Table of maximum gap near the Fermi level, change in volume per atom and distance to the site's neighbours for point defects in crystals that contain tellurium

This file holds maximum gap near the Fermi level, change in volume per atom and distance to the site's neighbours for 19 point defects in crystals that contain tellurium. The values come from r2SCAN+D3(BJ) calculations run in the unnamed plane-wave code.

| crystal | crystal structure | defect | max. gap near the Fermi level (eV) | change in volume (%) | mean distance to neighbours (Å) |
|---|---|---|---|---|---|
| BeTe | zinc blende | 6.25% S | 2.281 | −2.54 | 2.174 |
| ZnTe | wurtzite | Ca-doped, cell of 36 atoms | 1.859 | 2.66 | 2.949 |
| YSiTe3 | P-31m | Cl-doped, cell of 30 atoms | 0.993 | −1.23 | 2.671 |
| Ga3InTe2Se2 | P3m1 | Al-doped, cell of 32 atoms | 0.914 | −0.91 | 2.459 |
| Cd8TeSe3S4 | Pm | P-doped, cell of 32 atoms | 0.872 | −1.05 | 2.489 |
| InSiTe3 | P-31m | S-doped, cell of 30 atoms | 0.644 | −1.45 | 2.136 |
| CdTe | P3_121 | Al-doped, cell of 24 atoms | 0.624 | −0.37 | 2.707 |
| Bi2Sb2Te5S | Pm | Br-doped, cell of 40 atoms | 0.623 | 0.98 | 3.124 |
| In8TeSe6S | Cm | 6.25% Zn | 0.588 | −1.97 | 2.515 |
| MgHg3Te4 | I-42m | Cd-doped, cell of 32 atoms | 0.510 | −0.04 | 2.821 |
| InTe | R3m | As-doped, cell of 28 atoms | 0.509 | −2.31 | 2.615 |
| Ga4Te3Se | P-3m1 | Sb-doped, cell of 48 atoms | 0.451 | −0.90 | 2.587 |
| MoTeS | R3m | 8.33% As | 0.420 | −0.49 | 2.536 |
| Ga2In2TeSe3 | R3m | As-doped, cell of 32 atoms | 0.401 | −1.20 | 2.445 |
| Bi2Sb2Te3Se3 | R3m | Br-doped, cell of 40 atoms | 0.388 | 0.32 | 3.010 |
| BiSb3Te5Se | R3m | Cl-doped, cell of 40 atoms | 0.377 | 0.72 | 2.982 |
| Sb2Te3 | R-3m | Pd-doped, cell of 35 atoms | 0.321 | −2.65 | 2.808 |
| BiSb3Te6 | P1 | I-doped, cell of 30 atoms | 0.310 | 0.87 | 3.337 |
| As2Te3 | R-3m | Br-doped, cell of 35 atoms | 0.301 | 0.34 | 3.119 |

Ca-doped ZnTe has the largest change in volume per atom in the table, 2.66 %. Pd-doped Sb2Te3 has the smallest change in volume per atom, −2.65 %. Crystals with a larger distance to the site's neighbours mostly have a larger change in volume per atom as well. There are exceptions. Compare Pd-doped Sb2Te3 and Al-doped Ga3InTe2Se2. Pd-doped Sb2Te3 has the larger distance to the site's neighbours, 2.808 Å against 2.459 Å. But its change in volume per atom is smaller, −2.65 % against −0.91 %. The 4 crystals that contain bismuth have a mean change in volume per atom of 0.72 %. The others have a mean of −0.94 %.